We calculated the density and mean nearest-neighbour distance of 9 crystals of space group Imm2 that contain tellurium with PBEsol, using VASP, and the results are given below. The mean atomic mass needed no calculation beyond the formula.

| crystal | density (g/cm³) | mean atomic mass (u) | mean nearest-neighbour distance (Å) |
|---|---|---|---|
| SnPb2TeSe2 | 7.703 | 136 | 3.0286 |
| GaSbTe2Se | 6.580 | 105 | 2.8908 |
| ScSbTe2Se | 6.090 | 100 | 2.8835 |
| Cd2HgTe3 | 6.513 | 135 | 2.8133 |
| MgCdHgTe3 | 5.849 | 120 | 2.8002 |
| Hg5TeSe4 | 7.991 | 145 | 2.6718 |
| Ga2Te3 | 5.665 | 104 | 2.5990 |
| Cd5TeSe2S2 | 5.439 | 91 | 2.5874 |
| Cu2GeTe3 | 6.146 | 97 | 2.5459 |

Where the mean atomic mass was higher, the density was usually higher too. MgCdHgTe3 and Cu2GeTe3 went against this. MgCdHgTe3 had the higher mean atomic mass, 120 u against 97 u, but its density, 5.849 g/cm³, was lower than the 6.146 g/cm³ of Cu2GeTe3. The atoms of MgCdHgTe3 were heavier, yet it was less dense than Cu2GeTe3. The reason was the volume per atom, 34.1 Å³ for MgCdHgTe3 and 26.2 Å³ for Cu2GeTe3. Taken as a group, the 3 crystals that contain cadmium averaged 5.934 g/cm³ in density, the remaining ones 6.696 g/cm³. Of all entries, the density was highest for Hg5TeSe4 (7.991 g/cm³) and lowest for Cd5TeSe2S2 (5.439 g/cm³).